Computed values of surface energy and work function for films with (11-20) faces

For this report, the surface energy and work function of 8 films with (11-20) faces were calculated with LDA using VASP, and the results are collected in the following table.

```
crystal        crystal structure    film  surface energy (J/m²)  work function (eV)
TlPb(11-20)                 R-3m  10.3 Å                   0.48                 4.0
Ge3C(11-20)                 P3m1   7.1 Å                   0.57                 4.6
InAg2(11-20)                 R3m   4.5 Å                   0.99                 4.7
Ag3Ge(11-20)               P-6m2   4.3 Å                   1.08                 4.9
SrPtAs(11-20)           P6_3/mmc   6.3 Å                   1.20                 3.9
LuAuGe(11-20)             P6_3mc   8.7 Å                   1.61                 4.3
HfMoCN(11-20)               P3m1   7.4 Å                   3.11                 4.3
TaNbN2(11-20)              P-6m2   4.4 Å                   3.55                 4.2
```

Knowing the surface energy of a crystal in this table does not give a clear indication of its work function. The work function ranges from 3.9 eV for SrPtAs(11-20), which has the smallest work function, up to 4.9 eV for Ag3Ge(11-20), which has the largest work function.